The table lists the band gaps of 9 crystals that contain sulfur, which we calculate with PBE in FLEUR MaX-R8.1. The column for mean atomic mass follows directly from each formula and involves no calculation of the crystal. As is usual for PBE, the calculated band gaps tend to fall below measured values.

<table>
<tr><th>crystal</th><th>structure</th><th>mean atomic mass (u)</th><th>band gap (eV)</th></tr>
<tr><td>MgSnPb4Se5S</td><td>Pm</td><td>117</td><td>0.19</td></tr>
<tr><td>LaCeTa2S2</td><td>P4mm</td><td>118</td><td>0.00</td></tr>
<tr><td>ZnCd3Se2S2</td><td>Pmm2</td><td>78</td><td>0.78</td></tr>
<tr><td>Lu3ZrS4</td><td>Pm-3m</td><td>93</td><td>0.00</td></tr>
<tr><td>Mg3TeSeS</td><td>P3m1</td><td>52</td><td>1.46</td></tr>
<tr><td>Sn2SN2</td><td>P6_3/mmc</td><td>59</td><td>0.00</td></tr>
<tr><td>Li6CS</td><td>P-6m2</td><td>11</td><td>0.00</td></tr>
<tr><td>GeSnS2</td><td>Cm</td><td>64</td><td>0.27</td></tr>
<tr><td>LaYS3</td><td>P3m1</td><td>65</td><td>2.14</td></tr>
</table>

We find no clear link between the band gap and the mean atomic mass in this set.